Calculated maximum gap near the Fermi level, distance to the site's neighbours and change in volume per atom of point defects in crystals that contain scandium

The table lists the maximum gap near the Fermi level, distance to the site's neighbours and change in volume per atom of 14 point defects in crystals that contain scandium, calculated with PBE in VASP.

| crystal | crystal structure | defect | max. gap near the Fermi level (eV) | mean distance to neighbours (Å) | change in volume (%) |
|---|---|---|---|---|---|
| Sc2AlN3 | C2/m | 25% Sr | 2.0 | 2.592 | 22.2 |
| ScGaO3 | R3c | Hg-doped, cell of 40 atoms | 2.5 | 2.339 | 3.8 |
| LaScSi2O7 | C2 | 14.3% N | 2.7 | 1.723 | 2.7 |
| ScAl3N4 | Pm-3m | 12.5% O | 1.8 | 2.173 | 1.3 |
| Sc3AlN4 | R-3m | 8.33% Cd | 0.7 | 2.355 | 1.2 |
| Y3ScO6 | R3 | La-doped, cell of 30 atoms | 4.4 | 2.451 | 1.2 |
| YScTa2O8 | P2 | N-doped, cell of 24 atoms | 2.7 | 1.977 | 1.0 |
| Sc7InN8 | P2/m | 14.3% Zr | 0.2 | 2.266 | 0.5 |
| Sc2AlInN4 | Cm | 25% Hf | 1.2 | 2.245 | 0.5 |
| LuY2ScO6 | R3 | Cd-doped, cell of 40 atoms | 4.0 | 2.364 | 0.0 |
| YSc2Al2N5 | R3m | O-doped, cell of 40 atoms | 0.4 | 2.251 | −0.2 |
| Sc4InN5 | R-3m | 6.67% O | 0.6 | 2.311 | −0.3 |
| CaSc2SnO6 | R3 | Zn-doped, cell of 40 atoms | 3.1 | 2.166 | −0.4 |
| Sc3InN4 | C2/m | Sn-doped, cell of 32 atoms | 0.8 | 2.258 | −0.4 |

Comparing the maximum gap near the Fermi level with the change in volume per atom, no clear pattern appears in these data.